# Calculated values of change in volume per atom and distance to the site's neighbours for a set of point defects in crystals that contain zirconium

This table collects 9 point defects in crystals that contain zirconium. Their change in volume per atom and distance to the site's neighbours were calculated with the chgnet package at the CHGNet 0.3.0+D3(BJ) level.

```
crystal     crystal structure                      defect  change in volume (%)  mean distance to neighbours (Å)
ZrHfSeS3                 P3m1  Bi-doped, cell of 24 atoms                −0.509                            2.910
ZrSe2               CdI2 type  Sb-doped, cell of 27 atoms                −0.269                            2.740
ZrHfO4                     Pc                     12.5% N                 1.449                            2.240
ZrTiPb2O6                I4mm                     16.7% F                 0.980                            2.229
Zr2HfTiO8               I-42m   V-doped, cell of 60 atoms                −0.581                            2.168
BaZrO3       cubic perovskite  Fe-doped, cell of 40 atoms                −1.480                            2.071
ZrHfSi2O8                  Cm  Nb-doped, cell of 36 atoms                 4.428                            2.027
ZrGeO4                  I-4m2  Nb-doped, cell of 30 atoms                −0.357                            2.020
ZrHfTiGeO8                 Pm                     6.25% N                 0.527                            2.012
```

The largest change in volume per atom in this set belongs to Nb-doped ZrHfSi2O8 (4.428 %). The smallest belongs to Fe-doped BaZrO3 (−1.480 %). For these crystals, change in volume per atom and distance to the site's neighbours vary largely independently of each other.